The following table holds calculated heat capacity at 300 K, Poisson's ratio, c-axis thermal expansion coefficient at 300 K and formation energy for 7 crystals of three elements. We run all calculations with PBEsol in VASP 6.6.1.

| crystal | isobaric heat capacity at 300 K (J/(K·mol of atoms)) | Poisson's ratio | c-axis thermal expansion coefficient at 300 K (×10⁻⁶/K) | formation energy (eV/atom) |
|---|---|---|---|---|
| TiNbC2 (P-6m2) | 17.93 | 0.34 | 5 | −0.564 |
| KNbO3 (R3m) | 20.11 | 0.34 | 3 | −2.646 |
| Al2SbP (P3m1) | 21.96 | 0.28 | 2 | −0.255 |
| AlGa3P4 (R3m) | 21.58 | 0.25 | 5 | −0.446 |
| KSnP (P6_3mc) | 23.90 | 0.24 | 27 | −0.369 |
| LiInSe2 (R-3m) | 24.71 | 0.23 | 30 | −0.811 |
| BaLiBi (P6_3/mmc) | 23.93 | 0.19 | −6 | −0.878 |

In most cases, a higher Poisson's ratio goes together with a lower heat capacity at 300 K. Compare Al2SbP with AlGa3P4: Al2SbP has the higher Poisson's ratio, 0.28 against 0.25, while its heat capacity at 300 K of 21.96 J/(K·mol of atoms) is higher than the 21.58 J/(K·mol of atoms) of AlGa3P4.